## Computed Fermi velocity and density of states near the Fermi level across crystals of the Cu3Au type

For 8 crystals of the Cu3Au type, Fermi velocity and density of states near the Fermi level were calculated with FLEUR at the WC level, and the results are collected below. Before these calculations, all structures were relaxed with PBEsol. Mean atomic masses were taken from the formulas, not from the calculations.

```
crystal  mean Fermi velocity (×10⁵ m/s)  DOS within 0.2 eV of the Fermi level (states/eV per atom)  mean atomic mass (u)
Ce3In                               1.3                                                      3.259                133.80
NbW3                                3.5                                                      1.421                161.11
TiCo3                               2.3                                                      1.401                 56.17
NbRh3                               5.3                                                      0.549                100.41
Cu3Pt                               5.9                                                      0.444                 96.43
Zn3In                              15.6                                                      0.299                 77.74
ZnAg3                              11.7                                                      0.267                 97.25
LaPd3                               7.3                                                      0.245                114.54
```

Ranked by Fermi velocity, Zn3In stands at the top with 15.6 ×10⁵ m/s and Ce3In at the bottom with 1.3 ×10⁵ m/s. In general, the Fermi velocity is lower where the density of states near the Fermi level is higher, with some exceptions. For Zn3In and LaPd3, things go the other way: Zn3In leads in density of states near the Fermi level with 0.299 states/eV per atom against 0.245 states/eV per atom, but its Fermi velocity is higher, at 15.6 ×10⁵ m/s compared with 7.3 ×10⁵ m/s.